We used tblite 0.8.0 with GFN1-xTB to calculate the change in volume per atom and distance to the site's neighbours of 15 point defects in crystals that contain carbon, and the table summarizes what came out.

| crystal | crystal structure | defect | change in volume (%) | mean distance to neighbours (Å) |
|---|---|---|---|---|
| Ti4CN3 | Pm-3m | 6.25% Nb | −3.8 | 2.193 |
| Si6SnC7 | R3m | 4.76% N | −0.5 | 1.952 |
| Ti2C | R-3m | N-doped, cell of 36 atoms | −0.3 | 2.114 |
| Ti4CN | Cmmm | Mo-doped, cell of 24 atoms | 0.2 | 2.244 |
| Ti8CN3 | Cmmm | O-doped, cell of 24 atoms | 0.3 | 2.106 |
| Ti2CN | R-3m | 7.14% Zr | 0.7 | 2.199 |
| Si3SnC4 | R3m | In-doped, cell of 32 atoms | 0.7 | 2.168 |
| Si5Ge5SnC | Pm | Al-doped, cell of 24 atoms | 0.9 | 2.601 |
| SiC | R-3m | 7.14% Ga | 1.3 | 2.127 |
| Ti8C5 | R-3m | 12.5% Zr | 1.3 | 2.274 |
| VC | rock salt | Zr-doped, cell of 32 atoms | 1.5 | 2.205 |
| TiC | rock salt | Bi-doped, cell of 32 atoms | 1.6 | 2.233 |
| Ti6C5N | C2/m | S-doped, cell of 36 atoms | 3.0 | 2.327 |
| Ge7C | P-43m | As-doped, cell of 32 atoms | 3.3 | 2.612 |
| Si4SnC5 | R3m | As-doped, cell of 40 atoms | 3.4 | 2.285 |

The distance to the site's neighbours and the change in volume per atom broadly rise together: a larger distance to the site's neighbours usually comes with a larger change in volume per atom. Mo-doped Ti4CN and SiC with 7.14% Ga run against this tendency. Although the distance to the site's neighbours of Mo-doped Ti4CN is larger, 2.244 Å as against 2.127 Å, its change in volume per atom (0.2 %) is smaller than that of SiC with 7.14% Ga (1.3 %).

Ti4CN3 with 6.25% Nb and In-doped Si3SnC4 have nearly the same distance to the site's neighbours (2.193 Å and 2.168 Å), yet their change in volume per atom differs clearly, −3.8 % against 0.7 %. Across the table, the change in volume per atom ranges from −3.8 % for Ti4CN3 with 6.25% Nb to 3.4 % for As-doped Si4SnC5.